## Computed volume per atom and formation energy: crystals that contain carbon

For 9 crystals that contain carbon, the volume per atom and formation energy were calculated with r2SCAN+rVV10. The calculations were run in VASP, and the results are collected in the table. Mean atomic masses are taken from the formulas and are not results of the calculations.

| crystal | structure | mean atomic mass (u) | volume per atom (Å³) | formation energy (eV/atom) |
|---|---|---|---|---|
| Si2CO2 | I-4m2 | 20 | 10.473 | -1.76 |
| SiC | P6_3mc | 20 | 10.294 | -0.36 |
| Si6GeC5 | P3m1 | 25 | 12.244 | -0.10 |
| Si2GeC | P-6m2 | 35 | 20.839 | 1.26 |
| Se2C | Pbcn | 57 | 29.148 | 0.68 |
| Se2C | Pna2_1 | 57 | 29.290 | 0.68 |
| HfSiC2 | Pmm2 | 58 | 12.353 | 0.40 |
| Zr3C2 | R-3m | 60 | 15.629 | -0.91 |
| Ru4Si3C | R3 | 63 | 12.478 | -0.23 |

Among the listed crystals, the formation energy is highest for Si2GeC, at 1.26 eV/atom, and lowest for Si2CO2, at -1.76 eV/atom. When the crystals are compared by volume per atom, those with the larger values are mostly found to have a higher formation energy too. This does not hold for every pair. Zr3C2 has a larger volume per atom than Si6GeC5 (15.629 Å³ against 12.244 Å³), but a lower formation energy (-0.91 eV/atom against -0.10 eV/atom). Si2CO2 and SiC have nearly the same volume per atom (10.473 Å³ and 10.294 Å³) but clearly different formation energy values (-1.76 eV/atom and -0.36 eV/atom).